### Calculated Young's modulus and volume per atom for crystals of space group Fm-3m

All values in the table are calculated results: the Young's modulus and volume per atom of 8 crystals of space group Fm-3m, obtained with PBEsol in GPAW.

| crystal | Young's modulus (GPa) | volume per atom (Å³) |
|---|---|---|
| Cs2CrF6 | 7 | 19.47 |
| In2SnF6 | 16 | 17.55 |
| Li3Mg | 18 | 20.15 |
| Rb2NaInF6 | 58 | 16.34 |
| Nb3Mo | 108 | 16.80 |
| Sr2SnPbO6 | 181 | 14.16 |
| MnNi6Sn | 228 | 11.66 |
| Cs2NbSbO6 | 278 | 13.75 |

In general, the Young's modulus goes down as the volume per atom goes up, although not in every case. One case that goes against this is Li3Mg compared with Cs2CrF6. With a volume per atom of 20.15 Å³ against 19.47 Å³, Li3Mg has the larger volume per atom, but its Young's modulus of 18 GPa is higher than the 7 GPa of Cs2CrF6. The 3 crystals that contain fluorine have a mean Young's modulus of 27 GPa, compared with 163 GPa for the others. Cs2NbSbO6 comes out with the highest Young's modulus in the table, 278 GPa, while Cs2CrF6 has the lowest, 7 GPa.